# Comparison of shear modulus, elastic constant C12 and elastic constant C44 across crystals that contain tungsten

For 9 crystals that contain tungsten, we calculated the shear modulus, elastic constant C12 and elastic constant C44 with PBEsol in Quantum ESPRESSO, and the results are collected below. The mean atomic mass is not a calculated result. It follows directly from the chemical formula.

| crystal | shear modulus (GPa) | C12 (GPa) | mean atomic mass (u) | C44 (GPa) |
|---|---|---|---|---|
| SrWO4 (I4_1/a) | 33 | 64.96 | 55.9 | 32 |
| Ba2MgWO6 (Fm-3m) | 81 | 92.32 | 57.9 | 94 |
| WO3 (P6/mmm) | 117 | 92.38 | 58.0 | 59 |
| BaWO4 (I4_1/a) | 25 | 60.15 | 64.2 | 27 |
| Ba2MgWS6 (Fm-3m) | 26 | 50.87 | 67.5 | 26 |
| Ba2MgWSe6 (Fm-3m) | 16 | 46.64 | 95.7 | 16 |
| TaW2N3 (R32) | 211 | 207.63 | 98.4 | 174 |
| Al2W3Mo3 (R32) | 141 | 156.23 | 111.7 | 160 |
| Ti2PtW (P4/mmm) | 87 | 158.87 | 118.7 | 84 |

Broadly speaking, crystals whose shear modulus is higher mostly have a higher elastic constant C12 too. This does not hold for WO3 and Ti2PtW. The shear modulus of WO3 is higher (117 GPa against 87 GPa), but its elastic constant C12 of 92.38 GPa is lower than the 158.87 GPa of Ti2PtW. In Ba2MgWO6 81 GPa, Ba2MgWS6 26 GPa, Ba2MgWSe6 16 GPa, where only one element moves down its group of the periodic table, the shear modulus goes down each time. Taking only the 4 crystals that contain barium, the mean shear modulus is 37 GPa. For the others it is 118 GPa.